Crystals of space group Cm that contain sulfur: formation energy and volume per atom

This section reports the formation energy and volume per atom of 13 crystals of space group Cm that contain sulfur. The values were computed at the SevenNet-0 level using SevenNet 0.13.0. Mean atomic masses are taken from the formula of each crystal.

| crystal | mean atomic mass (u) | formation energy (eV/atom) | volume per atom (Å³) |
|---|---|---|---|
| Mg5Se2S3 | 37.6 | -1.346 | 24.6 |
| ScAlGaInS6 | 44.9 | -0.953 | 20.6 |
| MgCd4HgS6 | 72.2 | -0.678 | 25.9 |
| Li2CuTeS3I | 53.5 | -0.616 | 24.3 |
| Zn3HgS4 | 65.6 | -0.613 | 21.8 |
| Zn2TeS | 72.6 | -0.585 | 24.7 |
| Cd4TeSeS2 | 90.0 | -0.578 | 29.5 |
| Cd7HgS8 | 77.7 | -0.574 | 26.4 |
| ZnCd4HgS6 | 75.7 | -0.572 | 25.3 |
| Cd2TeS | 96.1 | -0.532 | 31.0 |
| Cd3HgS4 | 83.3 | -0.509 | 26.5 |
| Ag4GeCS6 | 59.0 | -0.016 | 24.1 |
| CuAg2C3S3N3 | 37.8 | 0.151 | 21.3 |

The volume per atom ranges from 20.6 Å³ for ScAlGaInS6 to 31.0 Å³ for Cd2TeS. In general, the mean atomic mass rises with the volume per atom, though not in every case. The tendency does not hold for Mg5Se2S3 and Zn3HgS4: Mg5Se2S3 has the larger volume per atom, 24.6 Å³ against 21.8 Å³, but a lower mean atomic mass, 37.6 u against 65.6 u. With volumes per atom of 24.6 Å³ and 24.7 Å³, Mg5Se2S3 and Zn2TeS are close in volume per atom. In mean atomic mass they are far apart, at 37.6 u and 72.6 u.